The numbers in this table are calculated, not measured: band gaps for 9 crystals that contain calcium, from PBE runs in GPAW. The column for mean atomic mass is just taken from the formula, no calculation involved.

| crystal | structure | mean atomic mass (u) | band gap (eV) |
|---|---|---|---|
| SrCaCu2Bi4 | P4mm | 136.34 | 0.0 |
| CaSO4 | Pmn2_1 | 22.69 | 5.8 |
| Ca2CdPd | Amm2 | 74.75 | 0.0 |
| Ca3SiO | Imma | 32.86 | 0.2 |
| Ca2ZrHfO6 | I4/m | 44.59 | 3.8 |
| CaVO3 | cubic perovskite | 27.80 | 0.0 |
| CaO2 | I4/mmm | 24.03 | 2.9 |
| SrCaTi2O6 | Cmcm | 31.94 | 2.1 |
| CaPd2P2 | I4/mmm | 62.97 | 0.0 |

Splitting the table: the 6 crystals that contain oxygen average 2.5 eV in band gap, the rest 0.0 eV. On the whole, crystals with a higher mean atomic mass have a smaller band gap, though not every pair follows this. Compare Ca2ZrHfO6 with CaVO3: mean atomic mass is 44.59 u and 27.80 u, band gap is 3.8 eV and 0.0 eV. So Ca2ZrHfO6 has the higher mean atomic mass but the larger band gap. Usually the band gaps from PBE fall below the measured ones.